### A table of distance to the site's neighbours, substitution energy and change in volume per atom for vanadium-doped crystals

We calculated the distance to the site's neighbours, substitution energy and change in volume per atom of 18 vanadium-doped crystals with PET-OMat-S in UPET 0.3.1 and list the results below.

| crystal | crystal structure | defect | mean distance to neighbours (Å) | substitution energy (eV) | change in volume (%) |
|---|---|---|---|---|---|
| In | hcp | V-doped, cell of 36 atoms | 3.25 | 1.60 | -1.6 |
| CrMo3N4 | P-3m1 | V-doped, cell of 32 atoms | 2.10 | -1.17 | 0.0 |
| NbN | NiAs type | V-doped, cell of 36 atoms | 2.17 | 0.27 | -1.1 |
| NbSiAs | P4/nmm | V-doped, cell of 24 atoms | 2.66 | 0.64 | -1.3 |
| Cr3Si | Pm-3n | V-doped, cell of 32 atoms | 2.64 | -0.32 | 0.6 |
| PbSe | rock salt | V-doped, cell of 32 atoms | 2.78 | 0.93 | -2.1 |
| NbSi2 | P6_422 | V-doped, cell of 27 atoms | 2.67 | 0.39 | -1.4 |
| Ta3Nb5N8 | Pm | V-doped, cell of 32 atoms | 2.17 | 0.15 | -1.2 |
| HfTi3 | P4/mmm | V-doped, cell of 32 atoms | 3.00 | 0.27 | -1.2 |
| Ge3N4 | Fd-3m | V-doped, cell of 28 atoms | 1.89 | -1.12 | 0.5 |
| Ti2Nb2CN3 | Pmmm | V-doped, cell of 32 atoms | 2.18 | 1.64 | -0.3 |
| Cu2SiS3 | Cc | V-doped, cell of 36 atoms | 2.27 | -0.50 | 0.6 |
| Nb2W | P-3m1 | V-doped, +1% biaxial strain in the (0001) plane, cell of 27 atoms | 2.82 | 0.32 | -0.4 |
| HfTiC | Cmmm | V-doped, cell of 24 atoms | 2.09 | 0.24 | -1.1 |
| NbRu2Mo | P4/mmm | V-doped, cell of 32 atoms | 2.76 | -0.07 | -0.9 |
| Fe | bcc | V-doped, cell of 32 atoms | 2.47 | -0.60 | 0.6 |
| WS3 | ReO3 type | V-doped, cell of 32 atoms | 2.31 | -0.50 | -0.8 |
| HfAu2 | I4/mmm | V-doped, cell of 27 atoms | 2.91 | 1.51 | -1.1 |

At the top of the substitution energy scale stands V-doped Ti2Nb2CN3 with 1.64 eV, at the bottom V-doped CrMo3N4 with -1.17 eV. Ordered by change in volume per atom, the crystals fall roughly into the reverse order of substitution energy. The trend does not hold for V-doped Ti2Nb2CN3 relative to V-doped Ta3Nb5N8. The change in volume per atom is larger for V-doped Ti2Nb2CN3 (-0.3 %) than for V-doped Ta3Nb5N8 (-1.2 %), while the substitution energy is higher for V-doped Ti2Nb2CN3 (1.64 eV) than for V-doped Ta3Nb5N8 (0.15 eV). Each defect is neutral, and its energy counts atoms as exchanged with the pure elements.